Calculated net spin moment per atom, surface energy and density of states near the Fermi level of films with (11-20) faces

For 18 films with (11-20) faces, the net spin moment per atom, surface energy and density of states near the Fermi level were calculated with PBE in GPAW and are given in the table.

```
crystal,crystal structure,film,net moment per atom (μB),surface energy (J/m²),DOS within 0.2 eV of the Fermi level (states/eV per atom)
NiCu(11-20),R-3m,5.0 Å,0.22,2.0,1.3
AlCoAg(11-20),P3m1,5.6 Å,0.47,1.2,0.8
AlCoCu(11-20),P3m1,4.0 Å,0.49,1.8,0.8
NiPt(11-20),R-3m,5.4 Å,0.60,2.0,1.8
MnB2(11-20),P6/mmm,7.5 Å,0.66,2.2,0.3
Co3Ge2(11-20),P-6m2,3.9 Å,0.68,1.3,1.3
TaFeN2(11-20),P-6m2,7.4 Å,0.71,1.7,0.6
CoCu(11-20),R-3m,5.0 Å,0.89,1.9,1.0
CoAg(11-20),R-3m,4.1 Å,0.94,1.2,1.0
CoIr(11-20),R-3m,5.3 Å,1.06,2.6,1.5
MnNiGe(11-20),P6_3/mmc,6.1 Å,1.09,1.4,0.8
TiMnSb2(11-20),P-3m1,4.0 Å,1.11,0.7,0.5
MnCdTe2(11-20),P-3m1,6.4 Å,1.21,0.4,0.3
CoRh(11-20),R-3m,7.9 Å,1.23,2.2,1.5
MnFeSe2(11-20),P-3m1,7.6 Å,1.70,0.6,0.9
FeNi(11-20),WC type,7.5 Å,1.71,2.2,1.1
MnCrTe2(11-20),R3m,6.6 Å,2.08,0.3,0.5
FeCo(11-20),R-3m,7.6 Å,2.17,2.4,1.2
```

In this set, the surface energy does not follow the net spin moment per atom in any clear way.